Below are 8 crystals of space group R-3 with their net spin moment per atom and band gap. All values were calculated with AM05 using SIESTA 5.4.2. Before these calculations, all structures had been relaxed with PBE.

```json
[
  {"crystal": "TiNiO3", "net moment per atom (μB)": 0.400, "band gap (eV)": 0.57},
  {"crystal": "MgMnO3", "net moment per atom (μB)": 0.600, "band gap (eV)": 1.28},
  {"crystal": "HfNiO3", "net moment per atom (μB)": 0.400, "band gap (eV)": 0.80},
  {"crystal": "VInB2O6", "net moment per atom (μB)": 0.200, "band gap (eV)": 0.00},
  {"crystal": "NiSnO3", "net moment per atom (μB)": 0.400, "band gap (eV)": 0.36},
  {"crystal": "Sr2LaRuO6", "net moment per atom (μB)": 0.300, "band gap (eV)": 0.16},
  {"crystal": "Sr2ScRuO6", "net moment per atom (μB)": 0.284, "band gap (eV)": 0.00},
  {"crystal": "Sr2YRuO6", "net moment per atom (μB)": 0.298, "band gap (eV)": 0.00}
]
```

The net spin moment per atom and the band gap mostly move together, so a larger net spin moment per atom usually means a larger band gap. Here the net spin moment per atom rises steadily as one element moves down its group: Sr2ScRuO6 0.284 μB, Sr2YRuO6 0.298 μB, Sr2LaRuO6 0.300 μB. For the 3 crystals that contain strontium, the mean net spin moment per atom comes to 0.294 μB. The remaining crystals average 0.400 μB.

Calculations like these don't show whether all of these crystals can actually be made, and some of them exist only on paper.